**Calculated minimum direct gaps for crystals of four elements**

The table below gives the minimum direct gaps of 12 crystals of four elements, calculated with HSE06 in VASP. Note on method: the structures were relaxed with PBEsol ahead of, and independently of, the calculations reported here. The mean atomic mass is not a calculated result but follows directly from the chemical formula.

| crystal | minimum direct gap (eV) | mean atomic mass (u) |
|---|---|---|
| HfTi2Pb3O9 (Pm) | 3.5 | 69.3 |
| NaZnCuTe2 (P-4m2) | 1.6 | 81.4 |
| Mg4GeSnO8 (P2/m) | 4.9 | 29.8 |
| KAgH2O2 (Pm) | 2.7 | 30.2 |
| La2LuYO6 (Pm) | 5.7 | 63.8 |
| ZrPbSeO2 (P4/mmm) | 1.6 | 81.9 |
| KH2ClO (Cmcm) | 6.6 | 18.5 |
| Zn3Pb3Se5S (P3m1) | 1.2 | 103.7 |
| YV2BiO8 (I-4m2) | 4.3 | 44.0 |
| BaLa3As3S (P-6m2) | 1.7 | 101.4 |
| Ba2TaBiO6 (Pmm2) | 3.2 | 76.1 |
| Ce2SnPbO6 (R3) | 2.6 | 70.2 |

On balance, a higher mean atomic mass goes with a smaller minimum direct gap in this set. One departure from the trend involves HfTi2Pb3O9 and KAgH2O2. The mean atomic mass is 69.3 u for HfTi2Pb3O9 and 30.2 u for KAgH2O2, whereas the minimum direct gap is 3.5 eV and 2.7 eV respectively, so the minimum direct gap of HfTi2Pb3O9 is larger despite its higher mean atomic mass. Splitting the table, the 9 entries that contain oxygen average 3.9 eV in minimum direct gap, compared with 1.5 eV for the others. Comparing Mg4GeSnO8 with KAgH2O2 shows that similar mean atomic masses (29.8 u, 30.2 u) can coexist with quite different minimum direct gaps (4.9 eV, 2.7 eV).